Crystals with the Heusler structure: density, entropy at 298 K and longitudinal speed of sound

Below are 7 crystals with the Heusler structure with their density, entropy at 298 K and longitudinal speed of sound. We computed them with PET-OMAD-S, using UPET.

| crystal | density (g/cm³) | entropy at 298 K (J/(K·mol of atoms)) | longitudinal speed of sound (km/s) |
|---|---|---|---|
| Al2NiMo | 6.504 | 28 | 5.901 |
| ScAlCu2 | 5.748 | 32 | 5.396 |
| ScGaNi2 | 7.281 | 33 | 5.197 |
| LuZrRu2 | 11.300 | 35 | 4.704 |
| Sc2ZnCd | 5.650 | 38 | 4.539 |
| LiIn2Ru | 8.442 | 34 | 4.374 |
| LiIn2Pt | 10.377 | 38 | 3.553 |

The entropy at 298 K and the longitudinal speed of sound mostly run against each other: a higher entropy at 298 K usually means a lower longitudinal speed of sound. LuZrRu2 is an exception. Its entropy at 298 K is higher than that of LiIn2Ru (35 J/(K·mol of atoms) against 34 J/(K·mol of atoms)), but its longitudinal speed of sound is higher (4.704 km/s against 4.374 km/s).